Below are mean nearest-neighbour distance, minimum direct gap and density for 18 crystals of three elements. All values come from LDA calculations run in CP2K 2026.2.

| crystal | mean nearest-neighbour distance (Å) | minimum direct gap (eV) | density (g/cm³) |
|---|---|---|---|
| Ga2TeSe (P6_3mc) | 2.480 | 0.3 | 5.404 |
| ZrSiO4 (P-42_1m) | 1.820 | 2.5 | 5.115 |
| MgPbSe2 (R-3m) | 2.821 | 0.7 | 6.810 |
| Si2GeSn (P-4m2) | 2.441 | 0.3 | 4.435 |
| NaBiO3 (R-3c) | 2.136 | 0.5 | 7.111 |
| GaCuO2 (P6_3/mmc) | 1.873 | 1.8 | 6.395 |
| Y2CdSe4 (P3m1) | 2.611 | 0.4 | 4.545 |
| ZnCd2Se3 (P3m1) | 2.516 | 0.5 | 5.709 |
| CdSnO2 (P4mm) | 2.178 | 1.0 | 6.731 |
| HgAl2Se4 (I-4) | 2.424 | 1.5 | 5.516 |
| Ti3GeO8 (R3m) | 1.755 | 3.5 | 2.098 |
| Y2Al5N7 (R-3m) | 2.102 | 1.3 | 5.007 |
| Zn3Cd2Se5 (R3m) | 2.458 | 0.6 | 5.646 |
| CdZnS2 (P-4m2) | 2.363 | 1.3 | 4.696 |
| Zn4Se3S (Cm) | 2.362 | 1.4 | 5.239 |
| Al2InN3 (I4/mmm) | 2.003 | 3.1 | 5.963 |
| Al5GaN6 (P3m1) | 1.882 | 3.7 | 3.866 |
| LaScO3 (Pnma) | 2.129 | 4.1 | 6.015 |

At 7.111 g/cm³, the density of NaBiO3 is the highest in the table. At 2.098 g/cm³, that of Ti3GeO8 is the lowest. Knowing the mean nearest-neighbour distance of a crystal in this table says little about its density. NaBiO3 and Y2Al5N7 have nearly the same mean nearest-neighbour distance (2.136 Å and 2.102 Å) but clearly different densities (7.111 g/cm³ and 5.007 g/cm³).